Crystals that contain antimony and their Young's modulus, longitudinal speed of sound and mean nearest-neighbour distance

Each row of the table is one of 7 crystals that contain antimony. The columns give the Young's modulus, longitudinal speed of sound and mean nearest-neighbour distance from r2SCAN+D3(BJ) calculations. GPAW was used for all of them.

| crystal | structure | Young's modulus (GPa) | longitudinal speed of sound (km/s) | mean nearest-neighbour distance (Å) |
|---|---|---|---|---|
| AlIn3Sb4 | Pmm2 | 65.07 | 3.917 | 2.74 |
| AlGaInSb3 | P3m1 | 71.73 | 4.147 | 2.69 |
| GaIn3Sb4 | Amm2 | 61.69 | 3.740 | 2.73 |
| AlGa2Sb3 | I-4m2 | 86.43 | 4.477 | 2.64 |
| AlGaSbAs | Pmm2 | 98.07 | 4.977 | 2.52 |
| AlGaSbP | Pmm2 | 105.57 | 5.465 | 2.46 |
| GaIn3Sb2P2 | Amm2 | 74.66 | 4.287 | 2.56 |

The range of the Young's modulus runs from 61.69 GPa for GaIn3Sb4 to 105.57 GPa for AlGaSbP. Rank the crystals by longitudinal speed of sound. The ranking by Young's modulus comes out exactly the same. The 4 crystals that contain indium have a mean Young's modulus of 68.29 GPa. The others have a mean of 96.69 GPa.